### Table of computed gap between filled and empty levels and defect formation energy for point defects in crystals that contain titanium

For 10 point defects in crystals that contain titanium, the table reports the gap between filled and empty levels and defect formation energy. All entries come from PBE calculations that we run in Quantum ESPRESSO 7.5.

```
crystal	crystal structure	defect	gap between filled and empty levels (eV)	defect formation energy (eV)
TiSn3O8	C222	F interstitial, cell of 37 atoms	0.85	0.29
Li4TiO4	Cmcm	O interstitial, cell of 37 atoms	3.82	1.03
Ti7NiSi8	Cm	Si vacancy (site 6 of 6), cell of 31 atoms	0.00	2.17
HfTiO4	P2_1/m	Hf vacancy, cell of 23 atoms	0.00	15.53
MgTi2O5	Cmcm	Mg vacancy, cell of 47 atoms	0.00	8.88
Mg2TiGeO6	R3	Mg-on-Ge antisite, cell of 40 atoms	0.02	1.99
TiSiO4	I-4m2	Ti interstitial, −1.5% biaxial strain in the (001) plane, cell of 25 atoms	0.26	3.00
TiMnO3	R3c	Mn-on-Ti antisite, cell of 40 atoms	0.31	4.20
Ti2MnNiO6	R3	Mn-on-Ni antisite, cell of 40 atoms	0.36	-1.78
ZrTi2Pb3O9	P4mm	O vacancy (site 4 of 6), cell of 29 atoms	0.09	5.05
```

The highest defect formation energy belongs to the Hf vacancy in HfTiO4 (15.53 eV) and the lowest defect formation energy to the Mn-on-Ni antisite in Ti2MnNiO6 (-1.78 eV). The gap between filled and empty levels and the defect formation energy run in opposite directions: where the gap between filled and empty levels is larger, the defect formation energy is usually lower. Compared with the Mg-on-Ge antisite in Mg2TiGeO6, the Mn-on-Ti antisite in TiMnO3 has a larger gap between filled and empty levels (0.31 eV against 0.02 eV), yet a higher defect formation energy (4.20 eV against 1.99 eV), contrary to the trend. Another exception involves the Si vacancy in Ti7NiSi8 and the O vacancy in ZrTi2Pb3O9. Here the O vacancy in ZrTi2Pb3O9 shows the larger gap between filled and empty levels, 0.09 eV against 0.00 eV, and nevertheless a higher defect formation energy, 5.05 eV against 2.17 eV for the Si vacancy in Ti7NiSi8.